The minimum direct gap and effective electron mass of 12 crystals that contain zinc in this table come from PBEsol calculations in SIESTA. Before these calculations, each structure was relaxed with r2SCAN.

| crystal | structure | minimum direct gap (eV) | electron mass (mₑ) |
|---|---|---|---|
| Zn4CdO5 | I-4m2 | 0.411 | 0.093 |
| Zn4HgTe5 | R3m | 0.504 | 0.055 |
| ZnCd4Se2S3 | R3m | 0.625 | 0.089 |
| ZnGa2In2CdO8 | Pm | 0.896 | 0.165 |
| MgZnCd2Te4 | Pm | 1.032 | 0.090 |
| MgZn4O5 | I-4m2 | 1.181 | 0.189 |
| Zn5TeSeS3 | Imm2 | 1.291 | 0.128 |
| ZnCd2S3 | Imm2 | 1.358 | 0.134 |
| MgZn7Se2S6 | P3m1 | 1.731 | 0.156 |
| Ba3Nb2ZnO9 | P-3m1 | 3.017 | 0.835 |
| Mg5Zn2O7 | C2/m | 3.646 | 0.306 |
| Mg4ZnO5 | C2/m | 3.957 | 0.320 |

Where the minimum direct gap is larger, the effective electron mass is usually larger too. An exception: Zn5TeSeS3 has a larger minimum direct gap than ZnGa2In2CdO8 (1.291 eV against 0.896 eV), while its effective electron mass is smaller (0.128 mₑ against 0.165 mₑ). Mean minimum direct gap: 0.864 eV for the 5 crystals that contain cadmium, 2.190 eV for the rest.